Calculated band gap and effective electron mass for 6 crystals that contain selenium (HLE16, VASP 6.6.1). Structures were relaxed beforehand with PBEsol. Mean atomic masses were taken from the formulae and are not outputs of the runs.

```
crystal            band gap (eV)  electron mass (mₑ)  mean atomic mass (u)
Ge8TeSe2S5 (Cm)            0.693                 0.4                    64
Ge4Te2SeS (Cm)             0.630                 0.2                    82
Li2HgSiTeSe3 (Cc)          1.558                 0.2                    76
Au2SeC2SN2 (Pm)            2.458                 1.2                    70
Ag2SeC2SN2 (Pm)            3.915                 0.9                    47
Cu2SeC2SN2 (Pm)            2.961                 2.0                    36
```

The effective electron mass broadly runs against the mean atomic mass: a higher mean atomic mass usually comes with a smaller effective electron mass. Compare Au2SeC2SN2 with Ge8TeSe2S5: Au2SeC2SN2 has the higher mean atomic mass (70 u against 64 u) but the larger effective electron mass (1.2 mₑ against 0.4 mₑ). Moving one element down its group gives Cu2SeC2SN2 2.0 mₑ, Ag2SeC2SN2 0.9 mₑ, Au2SeC2SN2 1.2 mₑ, with the effective electron mass changing direction along the way.